## Outward shift of the neighbours and maximum shift of a host atom for a set of oxygen vacancies in crystals that contain oxygen

The following table presents calculated values of the outward shift of the neighbours and maximum shift of a host atom for 20 oxygen vacancies in crystals that contain oxygen. The calculations were performed in MACE 0.3.16 with MACE-MPA-0+D3(BJ).

| crystal | crystal structure | defect | mean outward shift of neighbours (Å) | max. shift of a host atom (Å) |
|---|---|---|---|---|
| MgO | rock salt | O vacancy, cell of 31 atoms | 0.00 | 0.01 |
| MgZnCdO3 | P3m1 | O vacancy (next to 1 Mg and 3 Zn), cell of 23 atoms | -0.04 | 0.07 |
| K2TaNbO6 | Amm2 | O vacancy (site 3 of 5), cell of 29 atoms | 0.09 | 0.10 |
| YTaO4 | P2/c | O vacancy (3-fold site), cell of 23 atoms | 0.08 | 0.11 |
| ZrO2 | Pca2_1 | O vacancy (3-fold site), cell of 23 atoms | 0.05 | 0.11 |
| BaSb2O6 | P-31m | O vacancy, cell of 26 atoms | 0.00 | 0.12 |
| MgNiO3 | R-3 | O vacancy, cell of 39 atoms | 0.12 | 0.17 |
| Cd2Sb2O7 | Fd-3m | O vacancy (4-fold site), cell of 43 atoms | 0.17 | 0.18 |
| K3TaNb2O9 | Amm2 | O vacancy (site 4 of 5), cell of 29 atoms | 0.15 | 0.22 |
| AlGaIn2O6 | P-6m2 | O vacancy (next to 1 Ga and 3 In), cell of 29 atoms | 0.00 | 0.24 |
| Ba2NbGaO6 | P4/mmm | O vacancy (next to 2 Ga), cell of 29 atoms | 0.25 | 0.25 |
| LaAlO3 | Imma | O vacancy (site 1 of 2), cell of 39 atoms | 0.10 | 0.29 |
| MgZn5O6 | P3m1 | O vacancy (site 6 of 6), cell of 35 atoms | -0.12 | 0.32 |
| TiSiO4 | Cmmm | O vacancy (next to 2 Si and 1 Ti), cell of 23 atoms | 0.26 | 0.33 |
| ZrHfSi2O8 | Pm | O vacancy (site 4 of 8), cell of 23 atoms | 0.12 | 0.35 |
| Ba2ZrTiO6 | P4mm | O vacancy (next to 1 Ti), cell of 29 atoms | 0.43 | 0.43 |
| CdCO3 | R-3c | O vacancy, cell of 29 atoms | -0.15 | 0.53 |
| In2O3 | R3m | O vacancy (site 2 of 3), cell of 34 atoms | -0.06 | 0.81 |
| Si2GeSnO8 | Cmmm | O vacancy (next to 1 Ge and 2 Si), cell of 23 atoms | -0.19 | 0.81 |
| ZnCdH4O4 | P2/m | O vacancy (3-fold site), cell of 29 atoms | -0.92 | 1.04 |

The largest outward shift of the neighbours in the table belongs to the O vacancy in Ba2ZrTiO6, at 0.43 Å, while the smallest is that of the O vacancy in ZnCdH4O4, at -0.92 Å. No clear connection between the outward shift of the neighbours and the maximum shift of a host atom can be discerned in these data. Averaged over the 3 crystals that contain zinc, the outward shift of the neighbours is -0.36 Å. For the others, the mean is 0.08 Å.